Density of states near the Fermi level and work function of films with (11-20) faces

For 15 films with (11-20) faces I computed the density of states near the Fermi level and work function with LDA in SIESTA 5.4.2, and the results are collected in the table below. The geometries used here come from an earlier relaxation with PBEsol.

| crystal | crystal structure | film | DOS within 0.2 eV of the Fermi level (states/eV per atom) | work function (eV) |
|---|---|---|---|---|
| Sr2N(11-20) | R-3m | 5.7 Å | 0.62 | 1.1 |
| BaSrAlGa3(11-20) | P3m1 | 6.6 Å | 0.69 | 3.0 |
| TaNbC(11-20) | P3m1 | 6.2 Å | 0.90 | 3.3 |
| TiO(11-20) | WC type | 7.0 Å | 0.88 | 3.4 |
| ScB2(11-20) | P6/mmm | 7.8 Å | 0.36 | 3.6 |
| HfTaN2(11-20) | P-6m2 | 4.5 Å | 0.71 | 3.7 |
| Al3Co(11-20) | R-3m | 4.2 Å | 0.97 | 4.1 |
| AlCo(11-20) | WC type | 6.8 Å | 1.00 | 4.2 |
| FeCoNi(11-20) | P3m1 | 6.1 Å | 1.27 | 4.3 |
| MoN(11-20) | WC type | 8.5 Å | 0.63 | 4.5 |
| CrN(11-20) | P6_3/mmc | 4.0 Å | 0.76 | 4.6 |
| IrRu(11-20) | WC type | 6.8 Å | 1.41 | 4.6 |
| TiB2(11-20) | P6/mmm | 7.5 Å | 0.45 | 4.7 |
| NiPtRu2(11-20) | P3m1 | 8.1 Å | 1.50 | 4.8 |
| Co2NiSi6(11-20) | P-3m1 | 5.7 Å | 0.53 | 4.9 |

Comparing the density of states near the Fermi level with the work function row by row, no consistent pattern shows up. Sr2N(11-20) and MoN(11-20) have nearly the same density of states near the Fermi level (0.62 states/eV per atom and 0.63 states/eV per atom), yet their work function differs clearly, at 1.1 eV and 4.5 eV.